# Computed minimum direct gaps, crystals that contain oxygen

I ran LAK calculations in VASP 6.6.1 for 8 crystals that contain oxygen and collected their minimum direct gaps in the table below. The geometries come from an earlier relaxation with r2SCAN. Mean atomic mass is taken from the formula and is not an output of the runs.

| crystal | structure | mean atomic mass (u) | minimum direct gap (eV) |
|---|---|---|---|
| Sc3AlO6 | R-3 | 25.78 | 5.0 |
| RbSn2P3O12 | R-3 | 33.77 | 4.8 |
| GeO2 | P3_121 | 34.88 | 4.3 |
| GeO2 | P4_12_12 | 34.88 | 4.2 |
| NaTi2BiO6 | Fm-3m | 42.37 | 2.4 |
| TiWO5 | Pmn2_1 | 44.53 | 1.9 |
| BaZrTiSnO6 | P4mm | 49.11 | 2.5 |
| W3MoO12 | I4mm | 52.47 | 0.8 |

Sorting by mean atomic mass roughly reverses the order by minimum direct gap, since higher mean atomic masses tend to come with smaller minimum direct gaps. BaZrTiSnO6 and NaTi2BiO6 go against this. BaZrTiSnO6 has the higher mean atomic mass of the two, 49.11 u compared with 42.37 u, but its minimum direct gap, 2.5 eV, is larger than the 2.4 eV of NaTi2BiO6. Taking only the 3 crystals that contain titanium, I get a mean minimum direct gap of 2.3 eV, against 3.8 eV for all other entries. Of all entries, Sc3AlO6 comes out with the largest minimum direct gap (5.0 eV). The smallest minimum direct gap is that of W3MoO12, at 0.8 eV.